We calculated the electron affinity, ionisation energy and minimum direct gap for 9 films with (010) faces that contain nitrogen using r2SCAN in the unnamed plane-wave code, and the results are gathered in the table. The geometries used here come from an earlier relaxation with PBE, not with the method that produced the tabulated values.

| crystal | crystal structure | film | electron affinity (eV) | ionisation energy (eV) | minimum direct gap (eV) |
|---|---|---|---|---|---|
| AlGaIn3As3N2(010) | Cm | 7.8 Å | 4.24 | 5.24 | 1.009 |
| Ga3InN4(010) | Cm | 5.0 Å | 4.53 | 5.62 | 1.093 |
| AlGaIn3Sb3N2(010) | Cm | 8.0 Å | 4.21 | 4.81 | 0.597 |
| Sc3Al2N5(010) | Immm | 6.6 Å | 2.68 | 4.04 | 1.359 |
| ScAlGaN3(010) | C2/c | 9.3 Å | 2.57 | 4.33 | 2.003 |
| AlWMo2N4(010) | Cm | 6.2 Å | 3.77 | 4.01 | 0.251 |
| ScAlIn2N4(010) | Cm | 3.4 Å | 3.15 | 5.10 | 1.946 |
| GaIn3N4(010) | Cm | 3.5 Å | 4.14 | 5.55 | 1.607 |
| TaAlN2O(010) | Cc | 6.1 Å | 3.46 | 5.16 | 1.730 |

As a rough rule in this set, the larger the electron affinity, the smaller the minimum direct gap, with some pairs breaking the pattern. The trend does not hold for Ga3InN4(010) compared with AlWMo2N4(010). Although Ga3InN4(010) has the larger electron affinity, 4.53 eV against 3.77 eV, its minimum direct gap of 1.093 eV is larger than the 0.251 eV of AlWMo2N4(010). A mean minimum direct gap of 1.769 eV is found for the 3 crystals that contain scandium, against 1.048 eV for the remaining ones.